# Table: band gaps for crystals of space group C2

Runs with AM05 in Quantum ESPRESSO give the band gaps of 9 crystals of space group C2 shown below. The crystal structures come from an earlier relaxation with PBEsol. The formula alone fixes the mean atomic mass, so no calculation enters that column. Band gaps from AM05 usually come out smaller than measured ones.

| crystal | mean atomic mass (u) | band gap (eV) |
|---|---|---|
| BiSbTe2Se | 132.98 | 0.000 |
| CdCuAgGeTe4 | 108.36 | 0.000 |
| SbAsTe2Se | 106.17 | 0.000 |
| InHgH2O2 | 58.24 | 0.000 |
| Sn2CO6 | 38.38 | 1.253 |
| LiV2BiO7 | 39.07 | 2.395 |
| Ti2GeO6 | 29.37 | 3.858 |
| Zr2HfO6 | 50.77 | 4.802 |
| Si2CO6 | 18.24 | 6.239 |

Splitting the table gives a mean band gap of 0.000 eV for the 3 crystals that contain tellurium and 3.091 eV for the rest. A larger band gap mostly comes with a lower mean atomic mass. Compare Zr2HfO6 with Sn2CO6: the band gap of Zr2HfO6 is larger at 4.802 eV (against 1.253 eV), but its mean atomic mass of 50.77 u is higher than the 38.38 u of Sn2CO6.